For 10 point defects in crystals that contain sulfur, the table gives the maximum gap near the Fermi level and maximum atomic spin moment as calculated with HSE06 in VASP 6.6.1. The crystal structures were relaxed beforehand with PBEsol, a different method from the one used for these values.

| crystal | crystal structure | defect | max. gap near the Fermi level (eV) | max. spin moment of an atom (μB) |
|---|---|---|---|---|
| Zn2SeS | P-4m2 | 25% Mn | 2.480 | 4.4 |
| NbPS4 | I-4 | Mo-doped, cell of 48 atoms | 0.565 | 0.8 |
| Zr3Se2S4 | – | Zr vacancy (site 2 of 2), sheet, cell of 26 atoms | 0.855 | 0.5 |
| FeS2 | Pa-3 | 12.5% P | 0.484 | 0.4 |
| MgZn2CdS4 | Amm2 | Bi-doped, cell of 32 atoms | 1.437 | 0.3 |
| CsLaS2 | R-3m | Hf-doped, cell of 28 atoms | 2.820 | 0.3 |
| CdZnS2 | P3m1 | Zn vacancy (site 2 of 2), cell of 31 atoms | 2.249 | 0.3 |
| MoSeS | – | P-doped, sheet, cell of 36 atoms | 1.170 | 0.2 |
| AlInS3 | R3c | Pb-doped, cell of 30 atoms | 0.801 | 0.2 |
| Bi2S3 | – | 4.76% P, sheet | 1.173 | 0.1 |

For these crystals, the maximum atomic spin moment does not follow the maximum gap near the Fermi level in any clear way. Averaged over the 3 crystals that contain selenium, the maximum atomic spin moment is 1.7 μB, compared with 0.3 μB for the rest. For the maximum atomic spin moment, the extremes are Zn2SeS with 25% Mn at 4.4 μB and Bi2S3 with 4.76% P at 0.1 μB.